**Minimum direct gap and ionisation energy of films that contain aluminium**

This table lists the minimum direct gap and ionisation energy of 10 films that contain aluminium, which I calculated with PBE+D3(BJ) in VASP. The structures used here had already been relaxed with r2SCAN.

```
crystal,crystal structure,film,minimum direct gap (eV),ionisation energy (eV)
AlP(110),zinc blende,13.5 Å,1.432,5.68
Al5AsP4(100),Imm2,7.8 Å,1.475,5.66
AlGaInAs3(11-20),P3m1,4.1 Å,1.796,5.34
Al4Sb3As(11-20),R3m,4.3 Å,1.710,5.28
Al5SbAs3P(11-20),R3m,8.1 Å,1.283,5.15
Al4GaSb5(11-20),R3m,4.3 Å,1.506,5.08
AlInSbP(11-20),R3m,8.6 Å,1.159,5.06
AlGaIn4As6(010),Cm,18.9 Å,0.515,4.80
AlGa2Sb2As(100),Imm2,8.6 Å,0.507,4.64
AlGa2InSb4(11-20),R3m,11.0 Å,0.604,4.59
```

On the whole, a larger minimum direct gap goes with a higher ionisation energy in this table. This does not hold for Al4Sb3As(11-20) and AlP(110): Al4Sb3As(11-20) has the larger minimum direct gap of the two, 1.710 eV against 1.432 eV, and still the lower ionisation energy, 5.28 eV against 5.68 eV.

The 5 crystals that contain gallium have a mean minimum direct gap of 0.986 eV, the others one of 1.412 eV. Of all the crystals here, AlGaInAs3(11-20) has the largest minimum direct gap (1.796 eV) and AlGa2Sb2As(100) the smallest minimum direct gap (0.507 eV).